Calculations with r2SCAN+D3(BJ) in the unnamed plane-wave code were carried out for 18 crystals that contain indium, and the resulting band gap and mean nearest-neighbour distance are collected below. Unlike the other values, the mean atomic mass was not calculated but taken from the formula.

```
crystal               mean atomic mass (u)  band gap (eV)  mean nearest-neighbour distance (Å)
Sc2AlInN4 (Cm)                          36           1.71                                2.152
InSe (R3m)                              97           0.83                                2.643
GaIn3O6 (R3)                            51           2.11                                2.040
CuInS2 (I-42d)                          61           0.41                                2.342
AlGaIn2O6 (R3)                          42           2.87                                1.968
Al3In3SbAs3P2 (P31m)                    69           1.27                                2.486
InCuSeS (Cc)                            72           0.29                                2.366
ScAlGa2In4N8 (C2)                       49           1.58                                1.987
Ga2InSb3 (I-4m2)                       103           0.23                                2.681
Zn2InCuS4 (I-42m)                       55           1.26                                2.322
HfIn2CdO6 (P-6m2)                       62           0.00                                2.068
GaInTe3 (Cmc2_1)                       113           0.83                                2.674
InBiS3 (R3m)                            84           1.49                                2.658
Al3Ga2InN6 (P31m)                       35           2.68                                1.916
In2O3 (Cmc2_1)                          56           1.23                                2.109
In3As2P (Pmm2)                          88           0.43                                2.586
InBiTe2S (R3m)                         122           0.00                                2.909
InCuPd2 (P-6m2)                         98           0.00                                2.621
```

A higher mean atomic mass mostly goes with a smaller band gap. The tendency does not hold for GaInTe3 compared with HfIn2CdO6. With mean atomic mass values of 113 u and 62 u, their band gaps are 0.83 eV and 0.00 eV, so the band gap of GaInTe3 is larger.